Calculated density of states near the Fermi level and maximum atomic spin moment for crystals of space group R3 that contain oxygen

For 19 crystals of space group R3 that contain oxygen, the table gives the density of states near the Fermi level and maximum atomic spin moment as calculated with PBE in GPAW. Mean atomic masses come straight from the formula, not from the calculations.

```
crystal,DOS within 0.2 eV of the Fermi level (states/eV per atom),mean atomic mass (u),max. spin moment of an atom (μB)
TiAl3O6,0.4,22,0.78
TiCr3O6,0.4,30,2.64
TiFe3O6,0.6,31,3.60
Sc2AlRuO6,0.5,31,0.74
CrFe3O6,0.6,32,3.66
ScFe2RuO6,0.4,35,3.60
Mn2FeSnO6,0.6,38,4.29
Mn2CoSnO6,0.4,38,3.96
Fe3TeO6,0.7,39,3.61
VAl2BiO6,0.5,41,1.81
Cu2GeSnO6,0.6,41,0.65
CdCuGe2O6,0.4,42,0.61
MnFeSb2O6,0.3,45,3.67
LaTi2SbO6,0.4,45,0.79
ZnCuSn2O6,0.4,46,0.62
LaFe2SbO6,0.4,47,3.52
ScMnBi2O6,0.4,61,3.55
LaRu2BiO6,0.6,65,0.84
ScRuBi2O6,0.5,66,0.75
```

No clear connection between maximum atomic spin moment and mean atomic mass appears among the crystals listed. Of all the crystals listed, Mn2FeSnO6 has the largest maximum atomic spin moment (4.29 μB) and CdCuGe2O6 the smallest (0.61 μB).

Grouping the crystals helps here: the 7 that contain iron have a mean maximum atomic spin moment of 3.71 μB, the rest a mean of 1.48 μB. Take Fe3TeO6 (maximum atomic spin moment 3.61 μB, mean atomic mass 39 u) and ScMnBi2O6 (maximum atomic spin moment 3.55 μB, mean atomic mass 61 u): nearly the same maximum atomic spin moment, but clearly different mean atomic mass.